The values of bulk modulus, shear modulus and density shown here for 7 crystals of three elements come from PET-MAD-S 1.6 calculations carried out in UPET.

```
crystal           bulk modulus (GPa)  shear modulus (GPa)  density (g/cm³)
Hg2AsI (R-3m)                     43                    6            9.027
LiPbP (P4_2/mmc)                  38                    6            5.184
K8SbP5 (Amm2)                     20                   12            2.225
SiGe4Sn3 (P-43m)                  55                   29            5.216
Al2SbP (P4/mmm)                   80                   42            4.282
Al2InF9 (P-3m1)                  118                   58            3.483
Nb2VC3 (Immm)                    253                  158            7.135
```

Crystals with a higher bulk modulus mostly show a higher shear modulus as well, with some exceptions. This does not hold for Hg2AsI and K8SbP5. The bulk modulus of Hg2AsI is higher (43 GPa against 20 GPa), but its shear modulus of 6 GPa is lower than the 12 GPa of K8SbP5.